## Table of electron affinity and ionisation energy for sheets that contain sulfur

The table lists 10 sheets that contain sulfur together with their electron affinity and ionisation energy. All values were calculated with HSE06 in VASP. The geometries used here come from an earlier relaxation with rev-vdW-DF2.

```
crystal             form  electron affinity (eV)  ionisation energy (eV)
CrPS4       single layer                   4.425                   6.621
Ge4SeS3     single layer                   3.138                   4.914
PbSnS2          2 layers                   2.507                   4.154
HfSnS4      single layer                   6.087                   7.205
GeSnS3      single layer                   3.497                   6.098
GeS             2 layers                   3.189                   5.334
CrSBr       single layer                   5.074                   7.013
WS2             2 layers                   3.719                   5.772
GeSb2Te2S2  single layer                   4.867                   5.152
Sc2Ge2S5        2 layers                   4.804                   6.222
```

Compare any two crystals in the table. In most cases, the one with the higher ionisation energy also has the larger electron affinity. An example against the trend is GeSnS3 compared with GeSb2Te2S2. With 6.098 eV against 5.152 eV, GeSnS3 has the higher ionisation energy. Its electron affinity, however, is smaller: 3.497 eV against 4.867 eV. Of all the crystals, HfSnS4 has the highest ionisation energy, with 7.205 eV. At the other end stands PbSnS2, with 4.154 eV.